Mean nearest-neighbour distance and net spin moment per atom of crystals that contain molybdenum

For 6 crystals that contain molybdenum, the mean nearest-neighbour distance and net spin moment per atom were calculated with RPBE, using the unnamed plane-wave code, and the results are collected in the following table.

| crystal | mean nearest-neighbour distance (Å) | net moment per atom (μB) |
|---|---|---|
| Ba2CoMoO6 (Fm-3m) | 2.16 | 0.300 |
| Ba2FeMoO6 (Fm-3m) | 2.17 | 0.400 |
| CoMo (R-3m) | 2.67 | 0.411 |
| Ba2MnMoO6 (I4/mmm) | 2.18 | 0.498 |
| CoMo (P4/mmm) | 2.56 | 0.685 |
| CoMo (CsCl type) | 2.62 | 1.117 |

The mean nearest-neighbour distance ranges from 2.16 Å for Ba2CoMoO6 to 2.67 Å for CoMo (R-3m). As a rule, though with some exceptions, the crystals with a larger net spin moment per atom are also those with a larger mean nearest-neighbour distance. CoMo (P4/mmm) departs from this tendency. Its net spin moment per atom is larger than that of CoMo (R-3m) (0.685 μB against 0.411 μB), yet its mean nearest-neighbour distance is smaller (2.56 Å against 2.67 Å).